Volume per atom and density of crystals that contain niobium: calculated values

This table gives calculated values of the volume per atom and density for 14 crystals that contain niobium. The calculations used rev-vdW-DF2 and were carried out in CP2K. The mean atomic mass follows from the formula of each compound and is included for reference, not as a calculated result.

```
crystal            volume per atom (Å³)  density (g/cm³)  mean atomic mass (u)
NbSnTe4 (C2/m)                   30.861              6.5                   120
NbWSe4 (P-6m2)                   21.728              7.5                    99
Ta3Nb3Br16 (Cm)                  25.732              6.2                    95
NbPtSe2S2 (C2/m)                 21.651              6.5                    85
TaNbP2 (Imm2)                    15.939              8.7                    84
TaNbSe2S2 (Cm)                   21.009              6.5                    83
Nb2WMoSe4S4 (Pm)                 20.124              6.3                    76
Ba2NbInO6 (Fm-3m)                14.746              6.5                    58
Ba2YNbO6 (Fm-3m)                 15.388              6.0                    55
NbMo3S8 (P-6m2)                  18.146              4.9                    53
NbAlP2Cl2 (P2/m)                 20.005              3.5                    42
Ti2NbN3 (Pmmm)                    9.928              6.4                    38
NbB2 (P6/mmm)                     9.242              6.9                    38
Nb2O5 (Cmcm)                     14.253              4.4                    38
```

The volume per atom ranges from 9.242 Å³ for NbB2 to 30.861 Å³ for NbSnTe4. Crystals with a larger volume per atom generally have a higher mean atomic mass as well, although the relation is not strict. One deviation concerns NbAlP2Cl2 and Ba2NbInO6. The volume per atom is larger for NbAlP2Cl2, at 20.005 Å³ against 14.746 Å³, but the mean atomic mass of NbAlP2Cl2, 42 u, is lower than that of Ba2NbInO6, 58 u. Another exception concerns Nb2WMoSe4S4, whose volume per atom of 20.124 Å³ is larger than the 15.939 Å³ of TaNbP2, while its mean atomic mass of 76 u is nonetheless lower than the 84 u of TaNbP2.